Table of effective electron mass and band gap for crystals of 5 elements

The effective electron mass and band gap listed here for 7 crystals of 5 elements are calculated values (TPSS, VASP 6.6.1). Structures were relaxed beforehand with PBEsol.

```
crystal,electron mass (mₑ),band gap (eV)
Y3BiSeSO4 (Amm2),0.95,2.1
Rb2LuYMg8Sb8 (C2/m),0.28,0.4
Mg2Zn2SiGeO8 (Cm),0.33,2.3
Y3ScGaInN6 (Cm),0.30,0.9
Mg5ZnHg2Te4S4 (P1),0.17,0.7
LaLuTaNbO8 (P2),2.52,3.6
ZrHfSn2Pb4O12 (Amm2),0.34,2.4
```

LaLuTaNbO8 has the largest effective electron mass in the table (2.52 mₑ), and Mg5ZnHg2Te4S4 has the smallest effective electron mass (0.17 mₑ). In this table, a larger effective electron mass usually comes with a larger band gap. The tendency fails for Y3BiSeSO4 compared with Mg2Zn2SiGeO8. Its effective electron mass is larger (0.95 mₑ against 0.33 mₑ), but its band gap is smaller (2.1 eV against 2.3 eV). The 4 crystals that contain oxygen have a mean effective electron mass of 1.03 mₑ, the others one of 0.25 mₑ.